The table lists the calculated band gap and maximum atomic spin moment of 9 crystals of three elements, obtained with rev-vdW-DF2+U in VASP. Before the calculations, each structure was relaxed with PBEsol.

```
crystal	structure	band gap (eV)	max. spin moment of an atom (μB)
TiMnO3	R-3	2.62	4.591
ZrMnO3	R-3	3.49	4.630
BaMnO3	P6_3/mmc	1.59	2.995
K2MnF4	I4/mmm	3.57	4.637
CdCoSe2	Cm	1.18	2.529
CsNiCl3	P6_3/mmc	3.03	1.690
MnCdSe2	Cm	1.29	4.501
CsCuCl3	P6_3/mmc	0.00	0.477
MnGeO3	R-3	2.28	4.632
```

Where the maximum atomic spin moment is larger, the band gap is mostly larger as well. MnCdSe2 runs against this tendency: its maximum atomic spin moment is larger than that of CsNiCl3 (4.501 μB vs. 1.690 μB), but its band gap is smaller (1.29 eV vs. 3.03 eV). K2MnF4 has the largest band gap in the table (3.57 eV), and CsCuCl3 has the smallest band gap (0.00 eV). Averaged over the 6 crystals that contain manganese, the band gap is 2.47 eV. The remaining crystals average 1.40 eV.